The following table contains calculated band gaps for 11 crystals of space group I4/mmm that contain oxygen. The calculations were done with PBE in GPAW. I derived the mean atomic mass from the chemical formula, not from the calculations.

| crystal | band gap (eV) | mean atomic mass (u) |
|---|---|---|
| CuPt2O3 | 0.000 | 83.6 |
| Ta2O5 | 1.656 | 63.1 |
| CsO2 | 0.000 | 55.0 |
| KAgO | 1.503 | 54.3 |
| Sr2SnO4 | 2.656 | 51.1 |
| Zr2HfO6 | 3.219 | 50.8 |
| Sr2RhO4 | 0.000 | 48.9 |
| Na5In3O4 | 0.000 | 43.6 |
| Nb2O5 | 1.034 | 38.0 |
| NaCuO | 1.250 | 34.2 |
| V2O5 | 0.000 | 26.0 |

- The band gaps show no clear dependence on the mean atomic masses in this table.
- For the series V2O5 0.000 eV, Nb2O5 1.034 eV, Ta2O5 1.656 eV, in which a single element moves down its group, I find a band gap that increases at each step.
- For CsO2 and KAgO I obtain nearly equal mean atomic masses (55.0 u and 54.3 u) but distinctly different band gaps, namely 0.000 eV and 1.503 eV.